The following 10 crystals of four elements were calculated with LDA in CP2K 2026.2, and the table reports their density and volume per atom. Of the quantities listed, the mean atomic mass is the one determined by the formula and not by the calculations.

| crystal | density (g/cm³) | mean atomic mass (u) | volume per atom (Å³) |
|---|---|---|---|
| ScAl2InN4 (P2/m) | 5.7 | 34 | 9.852 |
| AlGaP2N4 (Pmm2) | 4.2 | 27 | 10.737 |
| MgZrTiO5 (Cmc2_1) | 4.2 | 30 | 12.092 |
| YScIn2N4 (C2/m) | 7.0 | 52 | 12.375 |
| Ti4Ni4Si3Ge (Pm) | 6.4 | 49 | 12.562 |
| Al2Ga2PN3 (Pm) | 4.4 | 33 | 12.671 |
| YAl3In2N6 (Cm) | 5.2 | 40 | 12.800 |
| ScGaIn2N4 (Cm) | 6.0 | 50 | 13.842 |
| InSb3Se3S3 (R3m) | 5.7 | 81 | 23.772 |
| Cd4Te2SeS (Pmm2) | 5.7 | 102 | 29.559 |

The volume per atom is largest for Cd4Te2SeS and smallest for ScAl2InN4, with values of 29.559 Å³ and 9.852 Å³ respectively. In general, the volume per atom rises with the mean atomic mass, though not in every case. A case that does not fit is the comparison of YScIn2N4 (mean atomic mass 52 u, volume per atom 12.375 Å³) with YAl3In2N6 (mean atomic mass 40 u, volume per atom 12.800 Å³), where the higher mean atomic mass is accompanied by a smaller volume per atom. Of the crystals in the table, 6 contain nitrogen. Their mean volume per atom is 12.046 Å³, while that of the rest is 19.496 Å³.